## Calculated density and mean nearest-neighbour distance of crystals that contain phosphorus

Using UPET 0.3.1 with PET-OMAD-S, we calculated the density and mean nearest-neighbour distance of 16 crystals that contain phosphorus. The results are tabulated here. Unlike the other columns, the mean atomic mass comes from the formula alone.

| crystal | density (g/cm³) | mean atomic mass (u) | mean nearest-neighbour distance (Å) |
|---|---|---|---|
| BaPd2AsP (Cmm2) | 7.4 | 91.21 | 2.64 |
| Ga2InBi2P (I-4m2) | 6.7 | 117.20 | 2.61 |
| Zr6PC2N (R3) | 6.4 | 61.63 | 2.30 |
| MoP2 (P6_3/mmc) | 5.5 | 52.63 | 2.24 |
| LiZnPTe4 (I-4) | 4.8 | 87.67 | 2.53 |
| AlIn2AsP2 (Cm) | 4.4 | 65.58 | 2.46 |
| InB7As3P5 (Cm) | 4.3 | 35.63 | 2.01 |
| GaAlP2 (Pmmn) | 4.1 | 39.66 | 2.51 |
| Al4Sb3P (Pmm2) | 3.9 | 63.02 | 2.52 |
| AlInP2 (F-43m) | 3.7 | 50.94 | 2.42 |
| Al5InAs3P3 (P1) | 3.5 | 47.28 | 2.40 |
| Al3GaAs2P2 (Fmm2) | 3.5 | 45.31 | 2.40 |
| Al4As3P (Cc) | 3.4 | 45.46 | 2.41 |
| Al2GaP3 (C222) | 2.9 | 36.10 | 2.36 |
| CaBe2P2 (P-3m1) | 2.6 | 24.01 | 2.34 |
| Si3P4 (P6_3/m) | 2.3 | 29.74 | 2.24 |

Where the mean nearest-neighbour distance is larger, the mean atomic mass is usually higher too. This does not hold for GaAlP2 and Zr6PC2N: GaAlP2 has the larger mean nearest-neighbour distance (2.51 Å against 2.30 Å), but its mean atomic mass is lower (39.66 u against 61.63 u). Despite similar mean nearest-neighbour distances, 2.53 Å for LiZnPTe4 and 2.51 Å for GaAlP2, their mean atomic masses differ clearly: 87.67 u against 39.66 u.